# Computed longitudinal speed of sound, lattice parameter a and bulk modulus for crystals of space group Pm-3m that contain carbon

For 12 crystals of space group Pm-3m that contain carbon, I calculated the longitudinal speed of sound, lattice parameter a and bulk modulus with PET-OMAD-S as implemented in UPET 0.3.1. The results are collected in the following table.

```
crystal   longitudinal speed of sound (km/s)  a (Å)  bulk modulus (GPa)
MgNi3C                                   6.6  3.772              183.77
Ti3InC                                   6.4  4.199              146.72
Ta3AlC                                   4.8  4.238              211.33
Ti3NbC4                                  9.0  4.336              250.43
HfTi3C4                                  7.6  4.392              219.55
ZrTi3C4                                  8.7  4.411              228.42
ZrTa3C4                                  6.3  4.487              283.11
ZrNb3C4                                  7.8  4.500              260.56
Hf4CN3                                   5.9  4.523              260.20
Zr3HfCN3                                 7.0  4.566              235.90
Zr3TiC4                                  8.0  4.590              216.25
Lu3InC                                   4.1  4.722               88.53
```

Within this set, the lattice parameter a and the bulk modulus vary without any evident connection. Of the crystals in the table, Lu3InC has the largest lattice parameter a (4.722 Å) and MgNi3C the smallest (3.772 Å).